## Films with (100) faces: electron affinity, minimum direct gap and ionisation energy

Here is a table of 18 films with (100) faces with their electron affinity, minimum direct gap and ionisation energy, all calculated with PBE in VASP. For the structures themselves, a relaxation with LDA was done first, and these calculations start from it.

\begin{tabular}{lrrrrr}
\hline
crystal & crystal structure & film & electron affinity (eV) & minimum direct gap (eV) & ionisation energy (eV) \\
\hline
BaZrGe2(100) & Pmn2\_1 & 3.9 Å & 2.5 & 0.18 & 2.710 \\
LiZrSiP(100) & P4/nmm & 3.5 Å & 3.4 & 0.41 & 3.739 \\
Li2Bi2Se3S(100) & Imm2 & 14.0 Å & 4.0 & 0.80 & 4.788 \\
ZnHg4Te5(100) & Imm2 & 6.7 Å & 3.8 & 0.99 & 4.834 \\
Ga3AsP2(100) & I-4m2 & 5.8 Å & 5.0 & 0.75 & 5.136 \\
ZnO(100) & P4\_2/mnm & 8.3 Å & 4.3 & 1.16 & 5.433 \\
Ga2S3(100) & Imm2 & 12.6 Å & 4.0 & 1.97 & 5.975 \\
Cs2TiIBrCl4(100) & I4mm & 11.1 Å & 4.7 & 1.40 & 6.104 \\
BeGaAgS3(100) & P-1 & 14.6 Å & 5.3 & 0.95 & 6.214 \\
Ga3InO6(100) & – & 12 Å, In at the surface & 4.2 & 2.32 & 6.562 \\
AlGaO3(100) & C2/m & 11.5 Å & 3.4 & 3.34 & 6.703 \\
Li2LuCl5(100) & I4/m & 4.0 Å & 4.7 & 2.06 & 6.704 \\
Ga2O3(100) & – & 12 Å, Ga at the surface & 4.5 & 2.47 & 6.945 \\
RbGaBrF3(100) & – & 7 Å, Br at the surface & 2.7 & 4.27 & 6.993 \\
HfTiO4(100) & I-4m2 & 3.9 Å & 3.4 & 4.09 & 7.145 \\
RbGaHF3(100) & – & 7 Å, H at the surface & 1.2 & 6.31 & 7.250 \\
RbGaClF3(100) & – & 7 Å, Cl at the surface & 2.8 & 5.38 & 8.005 \\
RbGaF4(100) & – & 7 Å, F at the surface & 3.0 & 5.57 & 8.537 \\
\hline
\end{tabular}

- Looking at the minimum direct gap, the range runs from 0.18 eV for BaZrGe2(100) up to 6.31 eV for RbGaHF3(100).
- Crystals with a higher ionisation energy tend to have a larger minimum direct gap as well, though this is a tendency rather than a strict rule.
- BeGaAgS3(100) and ZnO(100) are a case where the trend breaks. Although BeGaAgS3(100) has the higher ionisation energy, at 6.214 eV versus 5.433 eV, its minimum direct gap is smaller, at 0.95 eV versus 1.16 eV.
- Among the crystals, 4 contain fluorine. Their average minimum direct gap is 5.38 eV, against 1.64 eV for the rest of the table.